Entries: 7 crystals that contain barium. For each, density and refractive index as calculated with PBE (VASP).

```json
[
  {"crystal": "BaCaTi2O6 (Pmm2)", "density (g/cm³)": 4.7, "long-wavelength refractive index": 2.293},
  {"crystal": "BaIF (P4/nmm)", "density (g/cm³)": 5.2, "long-wavelength refractive index": 1.905},
  {"crystal": "Ba4SeO3 (Pm-3m)", "density (g/cm³)": 5.3, "long-wavelength refractive index": 2.165},
  {"crystal": "BaCu2O2 (I4_1/amd)", "density (g/cm³)": 5.8, "long-wavelength refractive index": 2.417},
  {"crystal": "Ba2PbO4 (I4/mmm)", "density (g/cm³)": 7.0, "long-wavelength refractive index": 2.278},
  {"crystal": "BaZrSnPbO6 (F-43m)", "density (g/cm³)": 7.4, "long-wavelength refractive index": 2.360},
  {"crystal": "BaSrHf2O6 (Cmmm)", "density (g/cm³)": 7.8, "long-wavelength refractive index": 2.122}
]
```

Range of density: from 4.7 g/cm³ for BaCaTi2O6 to 7.8 g/cm³ for BaSrHf2O6. In this set, refractive index does not follow density in any clear way.